Minimum optical phonon frequency, effective hole mass and maximum zone-centre phonon frequency without LO shift across crystals that contain tin

For 11 crystals that contain tin, the minimum optical phonon frequency, effective hole mass and maximum zone-centre phonon frequency without LO shift were calculated with r2SCAN+D3(BJ). The calculations were run in the unnamed plane-wave code, and the results are collected in the table below. The column of mean atomic masses is derived from the formula, not from the calculations.

| crystal | min. optical phonon at Γ (cm⁻¹) | hole mass (mₑ) | max. phonon at Γ, no LO shift (cm⁻¹) | mean atomic mass (u) |
|---|---|---|---|---|
| SnF4 (C2/c) | 122.58 | 1.686 | 545.8 | 38.9 |
| SiGeSn2O8 (P2/m) | 134.45 | 1.401 | 875.5 | 38.8 |
| SnSiO4 (Cmmm) | 146.12 | 1.366 | 867.4 | 35.1 |
| Si3SnO8 (Immm) | 83.96 | 1.340 | 954.1 | 27.6 |
| Sn3SeS5 (R3) | 73.46 | 1.047 | 336.0 | 66.2 |
| ZnSn3O4 (I4mm) | 90.52 | 1.010 | 588.8 | 60.7 |
| SnSeS (P3m1) | 145.35 | 0.669 | 318.9 | 76.6 |
| Si7SnC8 (P3m1) | 81.48 | 0.610 | 965.8 | 25.7 |
| ZnSnSe2 (R3m) | 38.22 | 0.379 | 249.3 | 85.5 |
| ZrSnSe2S2 (P3m1) | 24.79 | 0.353 | 330.5 | 72.0 |
| HfSnSe2S2 (P3m1) | 19.52 | 0.346 | 332.3 | 86.5 |

Where the effective hole mass is larger, the minimum optical phonon frequency is mostly higher too. The tendency does not hold for Si3SnO8 and SnSeS: Si3SnO8 has the larger effective hole mass, 1.340 mₑ against 0.669 mₑ, but a lower minimum optical phonon frequency, 83.96 cm⁻¹ against 145.35 cm⁻¹. The effective hole mass ranges from 0.346 mₑ for HfSnSe2S2 to 1.686 mₑ for SnF4.

Not all of these crystals are necessarily possible to make. Calculations of this kind cannot show this, and some crystals exist only on paper.